This table covers 15 antimony-doped crystals that contain silicon. Their change in volume per atom and distance to the site's neighbours were calculated with GFN1-xTB using tblite.

<table>
<tr><th>crystal</th><th>crystal structure</th><th>defect</th><th>change in volume (%)</th><th>mean distance to neighbours (Å)</th></tr>
<tr><td>Si5Ge3Sn2</td><td>R3m</td><td>Sb-doped, cell of 30 atoms</td><td>1.248</td><td>2.7062</td></tr>
<tr><td>SiSn</td><td>R3m</td><td>Sb-doped, cell of 30 atoms</td><td>−0.102</td><td>2.6857</td></tr>
<tr><td>Si2Sn</td><td>Cm</td><td>Sb-doped, cell of 36 atoms</td><td>−0.421</td><td>2.6822</td></tr>
<tr><td>Si4Ge5Sn</td><td>R3m</td><td>Sb-doped, cell of 30 atoms</td><td>1.036</td><td>2.6817</td></tr>
<tr><td>SiGe11</td><td>P3m1</td><td>Sb-doped, cell of 48 atoms</td><td>0.755</td><td>2.6752</td></tr>
<tr><td>Si5Sn3</td><td>R3m</td><td>Sb-doped, +1.6% biaxial strain in the (0001) plane, cell of 32 atoms</td><td>−0.290</td><td>2.6663</td></tr>
<tr><td>Si3Ge3Sn2</td><td>Cm</td><td>Sb-doped, cell of 32 atoms</td><td>−0.390</td><td>2.6537</td></tr>
<tr><td>Si2Ge3Sn</td><td>Cm</td><td>Sb-doped, cell of 36 atoms</td><td>0.406</td><td>2.6494</td></tr>
<tr><td>SiGe</td><td>zinc blende</td><td>Sb-doped, cell of 32 atoms</td><td>0.306</td><td>2.6426</td></tr>
<tr><td>CoSi</td><td>P2_13</td><td>Sb-doped, cell of 32 atoms</td><td>0.853</td><td>2.6407</td></tr>
<tr><td>Si3Sn</td><td>P-4m2</td><td>Sb-doped, cell of 32 atoms</td><td>−0.602</td><td>2.6234</td></tr>
<tr><td>Si2GeSn</td><td>P3m1</td><td>Sb-doped, cell of 36 atoms</td><td>−0.284</td><td>2.6146</td></tr>
<tr><td>Si</td><td>P6_3/mmc</td><td>Sb-doped, −1.5% biaxial strain in the (0001) plane, cell of 36 atoms</td><td>0.627</td><td>2.6138</td></tr>
<tr><td>SiC</td><td>P6_3mc</td><td>Sb-doped, +1.2% biaxial strain in the (0001) plane, cell of 32 atoms</td><td>1.536</td><td>2.2048</td></tr>
<tr><td>Si5GeN8</td><td>R-3m</td><td>Sb-doped, cell of 28 atoms</td><td>3.771</td><td>2.1744</td></tr>
</table>

Across these crystals, changes in volume per atom and distances to the site's neighbours vary without evident connection. Sb-doped Si5GeN8 shows the largest change in volume per atom in the table (3.771 %), while Sb-doped Si3Sn shows the smallest (−0.602 %). Among the 9 crystals that contain tin, the change in volume per atom averages 0.067 %. The remaining crystals average 1.308 %.